# Table of volume per atom and density for crystals of two elements

We have now calculated the volume per atom and density for 16 crystals of two elements, using PBE in VASP 6.6.1, and the results are collected in the table. The mean atomic mass is given by the formula of each crystal and is not an output of the calculations.

```
crystal               volume per atom (Å³)  mean atomic mass (u)  density (g/cm³)
PtB10 (P4/mmm)                        8.39                    28              5.5
CuRu4 (P-3m1)                        13.60                    94             11.4
ZnOs2 (P6_3/mmc)                     14.38                   149             17.2
Al2Cu (Fmmm)                         14.89                    39              4.4
Al5Cu (P4/mmm)                       15.53                    33              3.5
Al2Pt (P-6m2)                        15.62                    83              8.8
Ta4Ga (Im-3m)                        20.77                   159             12.7
SrO (C2)                             22.23                    52              3.9
Sc5Al (P-6m2)                        23.52                    42              3.0
Mg3As2 (Pm-3m)                       23.84                    45              3.1
Si5As3 (P-3m1)                       24.48                    46              3.1
AlAs4 (P-4m2)                        24.50                    65              4.4
GeI (CsCl type)                      27.01                   100              6.1
CdTe (rock salt)                     28.80                   120              6.9
SiSb (zinc blende)                   29.50                    75              4.2
Ca2Zr (antifluorite)                 41.04                    57              2.3
```

As a rough rule here, the higher the density, the higher the mean atomic mass. PtB10 and Ca2Zr go against this. The density of PtB10 is higher (5.5 g/cm³ versus 2.3 g/cm³), but its mean atomic mass, 28 u, is lower than the 57 u of Ca2Zr. In Ca2Zr the atoms are heavier than in PtB10, but they also take up more space, 41.04 Å³ versus 8.39 Å³ per atom. Because density is mass divided by volume, this larger volume is what makes Ca2Zr the less dense one. At the top end of the density column is ZnOs2 (17.2 g/cm³), and at the bottom end is Ca2Zr (2.3 g/cm³).